Calculated density and elastic constant C13 for crystals that contain cadmium

The table lists the density and elastic constant C13 of 11 crystals that contain cadmium, calculated with SevenNet-0 in SevenNet.

| crystal | density (g/cm³) | C13 (GPa) |
|---|---|---|
| Cd3Br4F2 (I4/mmm) | 4.08 | 11 |
| MnCd2NiS4 (P3m1) | 4.38 | 36 |
| CdSnS3 (R32) | 4.75 | 46 |
| MgGaCd (I-4m2) | 4.76 | 34 |
| CdSiCS (P3m1) | 4.79 | 78 |
| Cd2SbBr (P3m1) | 4.89 | 19 |
| Cd6Te3SeS2 (P31m) | 5.23 | 29 |
| Zn4CdO5 (R3m) | 5.69 | 87 |
| Zn2Ga2CdO6 (R3m) | 5.91 | 102 |
| Zn2In2CdO6 (R3m) | 6.13 | 85 |
| Ga2Cd3O6 (R3m) | 6.25 | 96 |

The highest elastic constant C13 in the table belongs to Zn2Ga2CdO6 (102 GPa), the lowest to Cd3Br4F2 (11 GPa). Looking across the table, density and elastic constant C13 mostly move together, a higher density usually meaning a higher elastic constant C13. Despite a density of 4.89 g/cm³, higher than the 4.38 g/cm³ of MnCd2NiS4, Cd2SbBr has an elastic constant C13 of 19 GPa, which is lower than the 36 GPa of MnCd2NiS4. With almost equal densities, 4.76 g/cm³ for MgGaCd and 4.79 g/cm³ for CdSiCS, the two still differ clearly in elastic constant C13: 34 GPa against 78 GPa. Mean elastic constant C13: 92 GPa for the 4 crystals that contain oxygen, 36 GPa for the others.